Listed below are 10 crystals of space group C2/m with their minimum optical phonon frequency and shear modulus, as obtained from SevenNet-0 calculations in SevenNet 0.13.0.

\begin{tabular}{lrr}
\hline
crystal & min. optical phonon at Γ (cm⁻¹) & shear modulus (GPa) \\
\hline
Li3ZnCo2O6 & 22.30 & 31 \\
Ta8Nb2B5 & 44.48 & 32 \\
Al8Co3 & 87.16 & 28 \\
Ta5NbC6 & 67.60 & 129 \\
Sn6Te5Se & -30.26 & 21 \\
Li5In3O4 & -175.21 & 19 \\
Na2VNiO4 & 110.47 & 51 \\
La2AlGaO6 & 46.81 & 51 \\
Sc3Ga2N5 & 149.86 & 116 \\
Ti2CuMo9 & 76.33 & 32 \\
\hline
\end{tabular}

In general, a higher shear modulus goes with a higher minimum optical phonon frequency in this table, although the relation does not hold for every pair. An exception to this tendency is La2AlGaO6: its shear modulus is higher than that of Al8Co3 (51 GPa against 28 GPa), yet its minimum optical phonon frequency is lower (46.81 cm⁻¹ against 87.16 cm⁻¹). At the upper end of the range of shear modulus lies Ta5NbC6 with 129 GPa. At the lower end lies Li5In3O4 with 19 GPa. The phonon frequencies are tabulated with imaginary values written as negative numbers. Any negative value therefore marks the structure as unstable in this form.